**Calculated values of minimum direct gaps across crystals of three elements**

For 11 crystals of three elements, we report the minimum direct gaps as obtained from calculations with AM05, run in ABINIT. The geometries come from an earlier relaxation with r2SCAN and were kept as they were for the present calculations. Unlike the other columns, the mean atomic mass is not calculated in these runs. It is derived from the formula alone.

```
crystal       structure  minimum direct gap (eV)  mean atomic mass (u)
AlPO4            P6_422                      5.8                 20.33
AlBN2            Pmc2_1                      4.6                 16.45
Ca2NCl             R-3m                      2.3                 32.40
MgZrN2             R-3m                      2.0                 35.89
TiPtGe     half-Heusler                      1.8                105.19
KTaS3               R3m                      1.7                 63.25
Cs2PbSe3           C2/m                      1.1                118.32
Al2Ga3As5         I-4m2                      1.0                 63.77
ZnSnN2             R-3m                      0.8                 53.03
TlBiS2             R-3m                      0.5                119.37
GaAgSe2           I-42d                      0.3                 83.88
```

Among the crystals listed, the largest minimum direct gap belongs to AlPO4 (5.8 eV) and the smallest minimum direct gap to GaAgSe2 (0.3 eV). As a rule, though not without exceptions, the crystals whose mean atomic mass is higher are those whose minimum direct gap is smaller. One departure from this trend is TiPtGe: its mean atomic mass of 105.19 u is higher than that of ZnSnN2 (53.03 u), yet its minimum direct gap, 1.8 eV, is larger than the 0.8 eV of ZnSnN2.